# The band gaps of crystals of space group P-4m2

For 9 crystals of space group P-4m2, the table gives the band gaps as calculated with HSE06 in VASP 6.6.1. The geometries come from an earlier relaxation with PBE. The mean atomic mass is not a result of the calculations but follows from the formula.

```
crystal	band gap (eV)	mean atomic mass (u)
Mn3IrP	0.00	78
AlBAs2	1.34	47
Pb2SeS	1.00	131
ZrHf2TiO8	3.74	52
AlSbAs2	0.00	75
ScInCdC2	1.02	59
SiSnC2	1.90	43
AlBSb2	0.55	70
In4SbAsP2	0.39	90
```

A larger band gap mostly goes with a lower mean atomic mass. An exception is Pb2SeS: its band gap is larger than that of AlSbAs2 (1.00 eV against 0.00 eV), yet its mean atomic mass is higher (131 u against 75 u). The 3 crystals that contain antimony have a mean band gap of 0.31 eV, the others one of 1.50 eV. Some of these crystals exist only on paper, and calculations of this kind cannot show whether all of them can be made.